Table of bulk modulus and mean nearest-neighbour distance for crystals that contain tantalum

The table lists bulk modulus and mean nearest-neighbour distance for 7 crystals that contain tantalum, all calculated with PET-OMAD-S in UPET.

\begin{tabular}{lrrr}
\hline
crystal & structure & bulk modulus (GPa) & mean nearest-neighbour distance (Å) \\
\hline
TaW2N3 & P-6m2 & 346.6 & 2.19 \\
TaWCN & P31m & 343.1 & 2.19 \\
Ta2Nb2C3N & Cmm2 & 274.9 & 2.23 \\
TaNb5C6 & Pmm2 & 261.1 & 2.25 \\
Ta6AlSnC4 & P-6m2 & 205.7 & 2.30 \\
TaW3Si8 & C2/m & 204.7 & 2.62 \\
ScTaGa2Si2 & C2 & 121.3 & 2.66 \\
\hline
\end{tabular}

On the whole, a higher bulk modulus went with a smaller mean nearest-neighbour distance in this table. Calculations of this kind do not show whether all of these crystals can be made, and some of them exist only on paper.